Elastic constant C13, minimum direct gap and elastic constant C33 of crystals of space group R3m

SIESTA 5.4.2 was used with vdW-DF-cx for all entries. The table holds elastic constant C13, minimum direct gap and elastic constant C33. It covers 8 crystals of space group R3m.

| crystal | C13 (GPa) | minimum direct gap (eV) | C33 (GPa) |
|---|---|---|---|
| Mg2PCl | 16.8 | 0.294 | 28.54 |
| GaInSe2 | 14.1 | 0.314 | 37.49 |
| Mg2PBr | 13.3 | 0.491 | 34.23 |
| GeTe | 39.1 | 0.689 | 75.03 |
| Mg2PI | 9.8 | 1.151 | 35.33 |
| ZnPbSeS | 55.1 | 1.529 | 106.70 |
| MgZn4Se2S3 | 37.5 | 1.751 | 110.48 |
| WS2 | 15.2 | 1.951 | 53.08 |

Compare the minimum direct gap with the elastic constant C33. Crystals with a larger minimum direct gap mostly have a higher elastic constant C33 too. This is a tendency, not a rule. WS2 and ZnPbSeS break this trend. WS2 has the larger minimum direct gap of the two, 1.951 eV against 1.529 eV. Yet its elastic constant C33 is lower: 53.08 GPa against 106.70 GPa. WS2 has the largest minimum direct gap in the table, at 1.951 eV. Mg2PCl has the smallest, at 0.294 eV.